What the table holds is the substitution energy and maximum gap near the Fermi level of 11 point defects in crystals that contain indium, and every value comes from an r2SCAN calculation run in VASP 6.6.1.

```
crystal      crystal structure                      defect  substitution energy (eV)  max. gap near the Fermi level (eV)
Al2GaInN4                   Cm  Mg-doped, cell of 32 atoms                       3.0                               2.274
InN                zinc blende  Ge-doped, cell of 32 atoms                       3.0                               0.201
NaInSe2                   R-3m  Si-doped, cell of 28 atoms                       2.1                               1.160
InP                zinc blende  Bi-doped, cell of 32 atoms                       2.0                               0.640
Zr2InPd2Sb               I-42d  Cu-doped, cell of 24 atoms                       1.7                               0.431
GaInCuAgSe4                I-4  Pb-doped, cell of 32 atoms                       1.3                               0.438
Ga3InP4                   Amm2  Cd-doped, cell of 32 atoms                       1.2                               1.316
Sc5In2N7                  C2/m  Hf-doped, cell of 28 atoms                       0.4                               1.273
GaInCu2O4                P-3m1  Si-doped, cell of 32 atoms                       0.3                               0.572
Al3InSb3As                 R3m  Zn-doped, cell of 32 atoms                       0.2                               0.224
InCd2AgS4                I-42m  Ti-doped, cell of 40 atoms                      -1.2                               1.266
```

Split the table into the 3 crystals that contain nitrogen and the others, and the mean substitution energy is 2.1 eV for the first group and 0.9 eV for the second. Sorting these crystals by substitution energy tells us nothing clear about their maximum gap near the Fermi level.

Every defect is neutral. Its energy is for atoms exchanged with the pure elements.